Calculations with PBE+U in SIESTA 5.4.2 give the ionisation energy and band gap of 8 films that contain titanium, collected in the table. The crystal structures were relaxed beforehand with PBEsol.

<table>
<tr><th>crystal</th><th>crystal structure</th><th>film</th><th>ionisation energy (eV)</th><th>band gap (eV)</th></tr>
<tr><td>Ti5Se2O8(001)</td><td>–</td><td>12 Å, Se at the surface</td><td>6.01</td><td>0.7</td></tr>
<tr><td>HfTiO4(001)</td><td>C2/m</td><td>14.5 Å</td><td>6.70</td><td>3.3</td></tr>
<tr><td>ZrTiO4(100)</td><td>Pmn2_1</td><td>7.8 Å</td><td>7.08</td><td>4.1</td></tr>
<tr><td>TiO2(010)</td><td>Pbca</td><td>13.8 Å</td><td>7.66</td><td>2.8</td></tr>
<tr><td>Sr2HfTiO6(100)</td><td>I4/m</td><td>5.6 Å</td><td>4.99</td><td>3.9</td></tr>
<tr><td>TiGeO4(010)</td><td>Cmmm</td><td>6.4 Å</td><td>7.72</td><td>2.2</td></tr>
<tr><td>Sr2ZrTiO6(100)</td><td>I4/m</td><td>5.6 Å</td><td>5.05</td><td>3.9</td></tr>
<tr><td>Ti5S2O8(001)</td><td>–</td><td>12 Å, S at the surface</td><td>6.58</td><td>1.2</td></tr>
</table>

The highest ionisation energy belongs to TiGeO4(010) (7.72 eV), the lowest to Sr2HfTiO6(100) (4.99 eV). Knowing the ionisation energy of a crystal in this table says little about its band gap.